# Effective hole mass and effective electron mass across crystals of three elements

For 15 crystals of three elements, the effective hole mass and effective electron mass were calculated with WC using GPAW, and the results are collected below. Each crystal structure had first been relaxed with PBE, and these calculations build on that. The mean atomic mass needs no calculation, since the formula alone fixes it.

```
crystal   structure  mean atomic mass (u)  hole mass (mₑ)  electron mass (mₑ)
TiSiC2         P3m1                  25.0             0.7               0.912
Bi2TeS2      I4_1md                 121.9             1.5               0.887
SnSiO4       C222_1                  35.1             4.1               0.597
Ge2SnO6          C2                  40.0             2.0               0.588
ZnGeCl6         R-3                  43.8             0.9               0.520
NbInC2       P6_3mc                  57.9             0.7               0.495
Al3InP4          Cm                  40.0             0.4               0.401
B2PN            R3m                  16.7             0.3               0.400
MgGeO3         C2/m                  29.0             2.9               0.335
LuSbO4     P2_12_12                  60.1             1.6               0.330
In3SbS4       I-43m                  74.3             0.5               0.325
GaBP2    I2_12_12_1                  35.6             0.3               0.280
Ga3InP4          Cm                  56.0             0.2               0.102
ZnCdTe2         R3m                 108.2             0.1               0.052
Cd6Te5S          Cm                 112.0             0.1               0.048
```

Take SnSiO4 and Ge2SnO6: their effective electron mass hardly differs (0.597 mₑ versus 0.588 mₑ), yet their effective hole mass is 4.1 mₑ and 2.0 mₑ. As a rule, the effective electron mass and the effective hole mass go up together here, though not in every case. It does not hold for TiSiC2 and MgGeO3. Here the crystal with the larger effective electron mass, TiSiC2 (0.912 mₑ against 0.335 mₑ), is also the one whose effective hole mass is smaller (0.7 mₑ against 2.9 mₑ). The 4 crystals that contain oxygen have a mean effective hole mass of 2.6 mₑ, the others one of 0.5 mₑ.